We calculated the work function, mean nearest-neighbour distance and surface energy of 12 films with (0001) faces using PBE as implemented in the unnamed code. The table below collects the values.

```
crystal         crystal structure    film  work function (eV)  mean nearest-neighbour distance (Å)  surface energy (J/m²)
Co3Mo(0001)              P6_3/mmc   6.1 Å               4.981                                2.475                    2.6
Fe3Co2(0001)                 R-3m   4.1 Å               4.380                                2.304                    2.5
Pd2Rh(0001)             CdI2 type  13.5 Å               5.080                                2.730                    1.4
Ga2InAu2(0001)           P6_3/mmc   6.6 Å               4.076                                2.634                    0.6
VSi2(0001)                 P6_422   4.2 Å               4.327                                2.466                    2.0
Sn3Bi2(0001)                P-3m1   7.0 Å               3.857                                3.139                    0.1
Co3W(0001)               P6_3/mmc   6.1 Å               5.059                                2.481                    2.7
Ti(0001)                   P6/mmm  12.1 Å               3.344                                2.664                    1.9
InMo3Te3(0001)             P6_3/m  11.5 Å               4.556                                2.810                    0.7
Te(0001)                   P3_221  17.9 Å               4.954                                2.853                    0.4
Co(0001)                      hcp  10.1 Å               4.959                                2.440                    2.2
TaSi2(0001)                P6_222   6.6 Å               4.199                                2.607                    2.3
```

No crystal in the table exceeded the surface energy of Co3W(0001), which came to 2.7 J/m², and none fell below the 0.1 J/m² of Sn3Bi2(0001). Broadly, the crystals with the larger mean nearest-neighbour distances were those with the lower surface energies.

The tendency did not hold for Co3W(0001) and Co(0001). Although Co3W(0001) had the larger mean nearest-neighbour distance, 2.481 Å against 2.440 Å, its surface energy was higher (2.7 J/m² against 2.2 J/m²). Pd2Rh(0001) and Ga2InAu2(0001) likewise went against the trend. With 2.730 Å, Pd2Rh(0001) had a larger mean nearest-neighbour distance than Ga2InAu2(0001) with 2.634 Å, while the surface energy of Pd2Rh(0001), 1.4 J/m², was higher than that of Ga2InAu2(0001), 0.6 J/m². The mean surface energy was 2.5 J/m² for the 4 crystals that contain cobalt and 1.2 J/m² for the remainder.